For each of 11 films that contain copper, the surface energy, minimum direct gap and ionisation energy were calculated with PBE using VASP and are given in the table below.

| crystal | crystal structure | film | surface energy (J/m²) | minimum direct gap (eV) | ionisation energy (eV) |
|---|---|---|---|---|---|
| CuAgBr2(11-20) | P3m1 | 6.3 Å | −0.011 | 1.6 | 5.6 |
| LiCuH2(110) | I-42d | 6.0 Å | 0.558 | 2.3 | 4.3 |
| CuAgCl2(11-20) | P3m1 | 5.9 Å | −0.015 | 1.5 | 5.6 |
| ScCuS2(11-20) | P3m1 | 5.6 Å | 0.653 | 1.1 | 5.0 |
| LaCuTeO(100) | P4/nmm | 6.3 Å | 0.551 | 0.8 | 3.0 |
| Cu2HgI4(101) | I-42m | 5.6 Å | 0.055 | 1.2 | 5.3 |
| InCuSeS(11-20) | P3m1 | 8.0 Å | 0.232 | 0.3 | 4.9 |
| CuSbS2(100) | Pnma | 9.2 Å | 0.322 | 0.4 | 4.5 |
| Cu3Ag2BrCl4(11-20) | R3m | 7.9 Å | −0.042 | 1.2 | 5.4 |
| InCuTe2(11-20) | P3m1 | 6.6 Å | 0.221 | 0.5 | 4.8 |
| Cu2O(111) | Pn-3m | 12.4 Å | 0.746 | 0.4 | 4.8 |

The ionisation energy and the surface energy tend to move in opposite directions. Where the ionisation energy is higher, the surface energy is mostly lower. The tendency does not hold for ScCuS2(11-20) and CuSbS2(100). Although ScCuS2(11-20) has the higher ionisation energy, 5.0 eV against 4.5 eV, its surface energy of 0.653 J/m² is higher than the 0.322 J/m² of CuSbS2(100). For the 3 crystals that contain silver, the mean surface energy is −0.023 J/m², compared with 0.417 J/m² for the others.